**Results for crystals that contain tin: band gaps**

Calculations with LDA in ABINIT gave the band gaps shown below for 14 crystals that contain tin. Structural relaxation was done separately, with PBE, prior to these calculations. The mean atomic mass is given for reference. It comes from the formula, not from the calculations. Whether all listed crystals can be made is not established by these calculations. Some are known only on paper.

```
crystal	structure	band gap (eV)	mean atomic mass (u)
HfSi2SnO8	I-4m2	2.5	40
SrSnO3	cubic perovskite	0.9	51
HfSnO4	P-4m2	1.6	60
Sn3N4	Fd-3m	0.2	59
ZrSnPb2O6	R3m	2.9	72
SnC3	P-4m2	0.3	39
TiSnPb2O6	R3m	2.5	68
GeSnO4	Cmmm	0.5	43
SnO2	rutile	0.6	50
Zr2HfSnO8	P-42m	3.7	51
GeSnO3	C2/c	1.4	48
ZrHfSn2O8	P222	2.7	53
Mg2SiSnO6	R3	3.3	29
Cs2SnPbBr6	P4/mmm	1.0	107
```

The band gap ranges from 0.2 eV for Sn3N4 to 3.7 eV for Zr2HfSnO8. The mean atomic mass does not follow the band gap in any clear way here. Mean band gap: 3.1 eV for the 3 crystals that contain zirconium, 1.3 eV for the rest.